Table of effective hole mass, volume per atom and band gap for a set of crystals that contain silicon

This report covers 9 crystals that contain silicon. Their effective hole mass, volume per atom and band gap were obtained from r2SCAN calculations carried out in VASP and are given in the following table.

| crystal | hole mass (mₑ) | volume per atom (Å³) | band gap (eV) |
|---|---|---|---|
| Si2GeSnO8 (Pmmm) | 1.4 | 9.350 | 3.2 |
| ZrSi2GeO8 (Imm2) | 1.6 | 9.491 | 3.4 |
| Ti3SiO8 (Immm) | 1.8 | 9.760 | 2.0 |
| Hf2SiGeO8 (C2/m) | 1.7 | 10.477 | 2.3 |
| MgInSiN3 (Cc) | 1.0 | 12.050 | 2.5 |
| Zr2Hf4SiGeO16 (P-4m2) | 3.0 | 12.164 | 4.4 |
| Be2SiSnAs4 (I-4) | 0.2 | 20.591 | 1.0 |
| Mg6SiTe2C (Fm-3m) | 0.3 | 21.184 | 1.2 |
| SiGe2 (Imma) | 0.1 | 21.825 | 0.6 |

A larger band gap is, for the most part, accompanied by a larger effective hole mass. One departure from the trend concerns Si2GeSnO8 and Ti3SiO8. With a band gap of 3.2 eV, Si2GeSnO8 lies above Ti3SiO8 at 2.0 eV, but its effective hole mass, 1.4 mₑ, is smaller than that of Ti3SiO8, 1.8 mₑ. Taking separately the 5 crystals that contain oxygen, one obtains a mean effective hole mass of 1.9 mₑ. The other crystals give a mean of 0.4 mₑ. At the upper end of the range, Zr2Hf4SiGeO16 reaches an effective hole mass of 3.0 mₑ. At the lower end stands SiGe2, with 0.1 mₑ. These calculations leave open whether all of the crystals can actually be made, and some of them have so far existed only on paper.